For 14 crystals of space group P-3m1, the minimum direct gaps were calculated with PBE0@PBE using GPAW 26.7.0, and the results are collected in the table below. Each crystal structure was first relaxed with PBEsol, and the calculations were then performed on the relaxed structures. The mean atomic mass is determined by the formula and does not depend on the calculations.

| crystal | mean atomic mass (u) | minimum direct gap (eV) |
|---|---|---|
| BaMg2Sb2 | 86 | 2.8 |
| Sr3Hf2PbO9 | 65 | 5.9 |
| La2Se3 | 103 | 3.3 |
| Mg2ZnO3 | 27 | 4.9 |
| YF3 | 36 | 10.9 |
| SrMg2Sb2 | 76 | 2.8 |
| La2O3 | 65 | 6.6 |
| LuF3 | 58 | 11.1 |
| BaAg2S2 | 83 | 2.7 |
| SrMg2Bi2 | 111 | 1.7 |
| Ba3ZrPb2O9 | 71 | 3.1 |
| La2S3 | 75 | 3.9 |
| CaCd2As2 | 83 | 1.6 |
| LaYO3 | 55 | 6.5 |

- There is a general tendency for the mean atomic mass to fall as the minimum direct gap rises: a larger minimum direct gap mostly goes with a lower mean atomic mass.
- Compare La2O3 with Mg2ZnO3: La2O3 has the larger minimum direct gap (6.6 eV against 4.9 eV) but the higher mean atomic mass (65 u against 27 u).
- At the top of the range for minimum direct gap is LuF3, with 11.1 eV. At the bottom is CaCd2As2, with 1.6 eV.
- The minimum direct gap decreases steadily along the series La2O3 6.6 eV, La2S3 3.9 eV, La2Se3 3.3 eV, in which a single element is replaced by the next one down its group.